## Overview of transverse speed of sound, bulk modulus and maximum zone-centre phonon frequency without LO shift in crystals of space group R-3m

All 11 crystals of space group R-3m in the table were calculated in UPET with PET-MAD-S 1.6, and the transverse speed of sound, bulk modulus and maximum zone-centre phonon frequency without LO shift given are the resulting values.

| crystal | transverse speed of sound (km/s) | bulk modulus (GPa) | max. phonon at Γ, no LO shift (cm⁻¹) |
|---|---|---|---|
| InAgCl2 | 1.0 | 32.6 | 177 |
| PtSnO2 | 1.6 | 139.1 | 483 |
| MgSn2As2 | 2.2 | 43.7 | 202 |
| Ni3Sn2P2 | 2.2 | 99.9 | 404 |
| MgZnSe2 | 2.5 | 71.4 | 276 |
| Ta2SiC | 2.6 | 206.6 | 636 |
| Mg5Te3Se2 | 2.8 | 53.1 | 302 |
| Li | 3.4 | 13.4 | 282 |
| Ge3Sn3N8 | 4.1 | 202.6 | 828 |
| Zr5C2N3 | 4.7 | 216.1 | 564 |
| Si2CN | 6.1 | 225.1 | 676 |

Si2CN has the highest bulk modulus in the table, at 225.1 GPa, while Li has the lowest bulk modulus, at 13.4 GPa. The bulk modulus and the maximum zone-centre phonon frequency without LO shift go roughly together in this table, in that a higher bulk modulus usually comes with a higher maximum zone-centre phonon frequency without LO shift. This does not hold for MgSn2As2 and Li. The bulk modulus of MgSn2As2 is higher (43.7 GPa against 13.4 GPa), but its maximum zone-centre phonon frequency without LO shift of 202 cm⁻¹ is lower than the 282 cm⁻¹ of Li. The 3 crystals that contain carbon have a mean bulk modulus of 215.9 GPa, compared with 82.0 GPa for the rest.